The table lists gap between filled and empty levels and distance to the site's neighbours for 6 chlorine-doped crystals that contain iodine, calculated with PBEsol in VASP.

```
crystal    crystal structure                             defect  gap between filled and empty levels (eV)  mean distance to neighbours (Å)
KNaI2                   R-3m         Cl-doped, cell of 28 atoms                                     3.667                            3.123
NaCa2TlI6               Amm2         Cl-doped, cell of 30 atoms                                     3.193                            3.016
Ag2IBr                   R3m         Cl-doped, cell of 28 atoms                                     0.876                            2.593
Rb2PtI6                Fm-3m         Cl-doped, cell of 36 atoms                                     0.207                            2.373
Ba2AgIO6               Fm-3m         Cl-doped, cell of 40 atoms                                     0.000                            1.754
YIO                        –  Cl-doped, sheet, cell of 24 atoms                                     0.000                            2.519
```

A larger distance to the site's neighbours tends to go with a larger gap between filled and empty levels, with some exceptions. Compared with Cl-doped Rb2PtI6, Cl-doped YIO has the larger distance to the site's neighbours (2.519 Å against 2.373 Å), yet its gap between filled and empty levels of 0.000 eV is smaller than the 0.207 eV of Cl-doped Rb2PtI6. The largest distance to the site's neighbours belongs to Cl-doped KNaI2, at 3.123 Å. The smallest distance to the site's neighbours belongs to Cl-doped Ba2AgIO6, at 1.754 Å.